Table of mean nearest-neighbour distance and elastic constant C11 for crystals that contain lead

For 13 crystals that contain lead I ran PET-OMat-S calculations in UPET 0.3.1. The table shows the resulting mean nearest-neighbour distance and elastic constant C11.

| crystal | structure | mean nearest-neighbour distance (Å) | C11 (GPa) |
|---|---|---|---|
| Cs2SnPbI6 | P4/m | 3.3479 | 19.2 |
| GeSnPb2 | P3m1 | 2.8065 | 35.0 |
| ZnPb3S4 | R-3m | 2.8545 | 42.8 |
| CdPbTeSe | R3m | 3.0075 | 68.5 |
| MgPb2SeS2 | P-3m1 | 2.8672 | 82.2 |
| Cu2Pb | I4/mmm | 2.6735 | 97.6 |
| Mg3PbS4 | Pm-3m | 2.7474 | 134.1 |
| HfPbH6 | R-3m | 2.0138 | 155.5 |
| InPt5Pb | P4/mmm | 2.8404 | 190.5 |
| Ti4ZnPbC2 | P-6m2 | 2.3397 | 244.2 |
| TiNbPb2O6 | P4/mmm | 2.1600 | 301.9 |
| Si5PbC6 | P3m1 | 1.9119 | 368.3 |
| PbC3 | P-4m2 | 1.8723 | 391.2 |

Crystals with a higher elastic constant C11 mostly have a smaller mean nearest-neighbour distance, though not in every case. I'd point to MgPb2SeS2 and GeSnPb2 as one exception. The elastic constant C11 is 82.2 GPa for MgPb2SeS2 and 35.0 GPa for GeSnPb2, while the mean nearest-neighbour distance is 2.8672 Å for MgPb2SeS2 and 2.8065 Å for GeSnPb2, so the mean nearest-neighbour distance of MgPb2SeS2 is larger despite its higher elastic constant C11. I get a mean elastic constant C11 of 334.6 GPa for the 3 crystals that contain carbon and 112.7 GPa for all others.